## Minimum direct gaps for crystals that contain niobium

Calculated values (r2SCAN, VASP 6.6.1) of the minimum direct gaps are tabulated for 11 crystals that contain niobium. Geometries: relaxed earlier with PBEsol. Unlike the other columns, the mean atomic mass is fixed by the formula.

```
crystal      structure  mean atomic mass (u)  minimum direct gap (eV)
NbAsO4           P-4m2                    39                     1.04
K4NbBiCl12        R-3m                    49                     0.86
NbSe2F      P2_12_12_1                    67                     0.66
AgNbO3            Cmcm                    50                     1.16
Li2NbBiO6          R-3                    41                     2.03
TaNb3N4             C2                    64                     0.87
Ba3NbAlO7         I4mm                    54                     0.91
NaNbO3          P4/mbm                    33                     2.38
TaNbO5          Pmn2_1                    51                     3.24
NbGaO4            C2/m                    38                     4.30
NbNO            P2_1/c                    41                     2.08
```

Where the minimum direct gap is larger, the mean atomic mass is mostly lower. Against the tendency, the mean atomic mass of TaNbO5 is higher than that of NbAsO4 (51 u against 39 u), although TaNbO5 has the larger minimum direct gap (3.24 eV against 1.04 eV). For K4NbBiCl12 and TaNb3N4, the minimum direct gaps nearly coincide at 0.86 eV and 0.87 eV, whereas the mean atomic mass is 49 u for K4NbBiCl12 and 64 u for TaNb3N4.